Overview of band gaps for crystals of 5 elements

For 14 crystals of 5 elements we calculated the band gaps with TASK in GPAW 26.7.0, and the results are in the table below. The crystal structures had been relaxed with PBEsol before these calculations. Unlike the other columns, the mean atomic mass needs no calculation beyond the formula.

```
crystal                mean atomic mass (u)  band gap (eV)
ZrHfSiGeO8 (I-4)                       41.5            5.6
MgHfZnSnO6 (R3)                        48.3            4.9
CaHf4Zn2SnO12 (Immm)                   59.8            4.8
ScAlGaInO6 (Cm)                        35.2            4.8
BaSrHfTiO6 (Pmm2)                      54.7            3.5
ZrSiGeSnO8 (Pm)                        36.6            3.3
MgZnCd2Se2S2 (P3m1)                    67.1            3.0
Mg8Cd2TeSeS8 (Pm)                      44.1            3.0
HfTiSnPbO6 (F-43m)                     64.8            2.9
ZnBe3Cd2Te3Se3 (P31m)                  78.1            2.6
Li2HgSiTe3S (Cm)                       82.2            1.6
NaLaZn2Cd2P4 (Pm)                      64.1            1.5
Zn2Cd2Hg2Se3S3 (Pm)                    90.8            1.4
Cd2Ge2BiAs2P (C2)                      95.0            0.3
```

- Of all crystals in the table, ZrHfSiGeO8 has the largest band gap (5.6 eV) and Cd2Ge2BiAs2P the smallest band gap (0.3 eV).
- On the whole, the mean atomic mass and the band gap move in opposite directions: a higher mean atomic mass tends to come with a smaller band gap.
- MgHfZnSnO6 and ZrSiGeSnO8 do not follow this. The mean atomic mass of MgHfZnSnO6 is higher (48.3 u versus 36.6 u), but its band gap of 4.9 eV is larger than the 3.3 eV of ZrSiGeSnO8.
- The mean band gap is 4.3 eV for the 7 crystals that contain oxygen and 1.9 eV for all other crystals in the table.

These results don't settle whether each crystal can be made. Some of them have only ever existed on paper.